This table gives calculated values of the formation energy, net spin moment per atom and density for 14 crystals that contain iron. The calculations used r2SCAN as implemented in the unnamed plane-wave code.

```
crystal                structure  formation energy (eV/atom)  net moment per atom (μB)  density (g/cm³)
AlFeO3                       R32                      -2.445                      0.00              4.7
In2FeF4                   I4/mmm                      -1.922                      0.57              5.1
Li4MnFe3As4O16                Pm                      -1.698                      0.61              4.3
BiFeO3          cubic perovskite                      -1.207                      0.81              9.0
Cr2FeS4                   spinel                      -0.952                      0.29              3.9
Al2FeNi5                  I4/mmm                      -0.369                      0.52              7.5
Fe2Co3Ge                   P-3m1                      -0.225                      1.81              8.6
Fe6SiGeB                     P-6                      -0.188                      1.51              7.5
FePd4Pt3                  I4/mmm                      -0.128                      0.75             14.9
ThFe2H2                   P6/mmm                      -0.076                      0.89              9.4
Fe2Ni2N                   P4/mmm                      -0.062                      1.36              7.7
FeCoNi2                    F-43m                      -0.030                      1.53              8.8
V3Fe3Sn2                   P-6m2                       0.032                      0.85              7.9
MnFe7                      Fm-3m                       0.117                      2.92              7.4
```

- Crystals with a larger net spin moment per atom tend to have a higher formation energy as well.
- The trend does not hold everywhere. Compared with V3Fe3Sn2, Fe2Co3Ge has a larger net spin moment per atom (1.81 μB against 0.85 μB), but its formation energy is lower (-0.225 eV/atom against 0.032 eV/atom).
- On average, the net spin moment per atom is 0.47 μB for the 3 crystals that contain oxygen and 1.18 μB for the rest.
- The largest net spin moment per atom in the table belongs to MnFe7 (2.92 μB), the smallest to AlFeO3 (0.00 μB).